Each row of the table is one of 7 crystals that contain nickel, and the columns give the density of states near the Fermi level and formation energy. These values were obtained by calculation with LDA in GPAW.

```
crystal     structure  DOS within 0.2 eV of the Fermi level (states/eV per atom)  formation energy (eV/atom)
Al3NiRhIr        P4mm                                                      0.408                      -0.891
NiPdSiGe       Pmc2_1                                                      0.246                      -0.509
Ni2Sn        P6_3/mmc                                                      0.571                      -0.218
Ni2PtRuGe4         Pm                                                      0.359                      -0.400
NiSn           P6/mmm                                                      0.592                      -0.292
FeNi4            Immm                                                      1.202                      -0.028
CoNiIrSi6        Imm2                                                      0.259                      -0.555
```

A crystal with a higher formation energy will, more often than not, also have a higher density of states near the Fermi level. NiPdSiGe and Al3NiRhIr run against this tendency. NiPdSiGe has the higher formation energy of the two (-0.509 eV/atom and -0.891 eV/atom), while its density of states near the Fermi level is lower (0.246 states/eV per atom and 0.408 states/eV per atom). Start by finding the ends of the range. FeNi4 has the highest formation energy in the table, -0.028 eV/atom, and Al3NiRhIr has the lowest formation energy, -0.891 eV/atom.

These calculations do not settle whether all of the crystals can be made. Some of them have so far only been studied on paper.